# Lattice parameter a and shear modulus of crystals of space group P6_3/mmc that contain selenium

This table covers 6 crystals of space group P6_3/mmc that contain selenium. For each crystal it gives lattice parameter a and shear modulus. The values come from r2SCAN+D3(BJ) calculations run in VASP.

| crystal | a (Å) | shear modulus (GPa) |
|---|---|---|
| NbSe2 | 3.46 | 23.00 |
| RuSe2 | 3.43 | 20.92 |
| TiSe2 | 3.48 | 20.46 |
| CdSe | 4.59 | 14.63 |
| WSe2 | 3.30 | 39.19 |
| MoSe2 | 3.30 | 36.22 |

For WSe2, the shear modulus is 39.19 GPa. No other crystal in the table reaches this value. At the other end, CdSe has the lowest shear modulus, 14.63 GPa. The lattice parameter a and the shear modulus mostly move in opposite directions. Where the lattice parameter a is larger, the shear modulus is usually lower. NbSe2 and RuSe2 are an example of an exception. Although the lattice parameter a of NbSe2 is larger, at 3.46 Å against 3.43 Å, its shear modulus is higher, at 23.00 GPa against 20.92 GPa.